The table below lists the maximum atomic spin moment, maximum gap near the Fermi level and defect formation energy of 8 point defects in crystals that contain zirconium, all calculated with PBEsol in Quantum ESPRESSO.

| crystal | crystal structure | defect | max. spin moment of an atom (μB) | max. gap near the Fermi level (eV) | defect formation energy (eV) |
|---|---|---|---|---|---|
| ZrGeO4 | Cmmm | Ge vacancy, cell of 23 atoms | 0.89 | 2.3 | 10.33 |
| ZrTiPb2O6 | Pmm2 | Ti-on-Pb antisite, cell of 30 atoms | 0.68 | 2.1 | −1.19 |
| ZrHfO4 | Pmn2_1 | Zr vacancy, cell of 23 atoms | 0.67 | 3.3 | 17.28 |
| Mg2ZrO4 | Imma | Zr vacancy, cell of 27 atoms | 0.66 | 3.2 | 15.91 |
| ZrHf3O8 | P2/m | Hf vacancy (site 1 of 2), cell of 23 atoms | 0.63 | 3.4 | 17.76 |
| Zr3HfO8 | P-4m2 | Zr vacancy (site 1 of 2), cell of 47 atoms | 0.59 | 3.4 | 16.61 |
| ZrTi3O8 | Cmmm | Ti vacancy (site 2 of 2), cell of 23 atoms | 0.47 | 2.1 | 15.25 |
| Zr3HfS8 | P1 | F interstitial, cell of 25 atoms | 0.18 | 0.4 | −1.92 |

On the whole, crystals with a larger maximum gap near the Fermi level also have a higher defect formation energy. The tendency is not without exceptions. Compare the Ge vacancy in ZrGeO4 and the Ti vacancy in ZrTi3O8. Although the Ge vacancy in ZrGeO4 has the larger maximum gap near the Fermi level (2.3 eV, with 2.1 eV for the Ti vacancy in ZrTi3O8), its defect formation energy is lower, at 10.33 eV against 15.25 eV.

The energies listed are for neutral defects, referenced to the pure elements for the atoms added or removed.